Crystals of space group C2/m: maximum atomic spin moments

The table lists the maximum atomic spin moments of 9 crystals of space group C2/m, as calculated with LDA in CP2K. Structures relaxed beforehand with rev-vdW-DF2 were used. The mean atomic mass column follows directly from the formula, not from the calculations.

| crystal | mean atomic mass (u) | max. spin moment of an atom (μB) |
|---|---|---|
| MnBiS3 | 72.02 | 2.92 |
| NiH2O2 | 18.54 | 1.53 |
| MnBiSe3 | 100.17 | 3.20 |
| MnAsSe3 | 73.35 | 3.06 |
| MnH2O2 | 17.79 | 4.79 |
| MnBiTe3 | 129.34 | 3.42 |
| MnGeO2 | 39.89 | 4.49 |
| V2NiO6 | 28.51 | 1.47 |
| MnSbSe3 | 82.72 | 3.15 |

The maximum atomic spin moment ranges from 1.47 μB for V2NiO6 to 4.79 μB for MnH2O2. Sorting by the maximum atomic spin moment does not bring the mean atomic mass into any recognisable order. Replacing one element by the next in its group gives the series MnBiS3 2.92 μB, MnBiSe3 3.20 μB, MnBiTe3 3.42 μB. The maximum atomic spin moment increases throughout.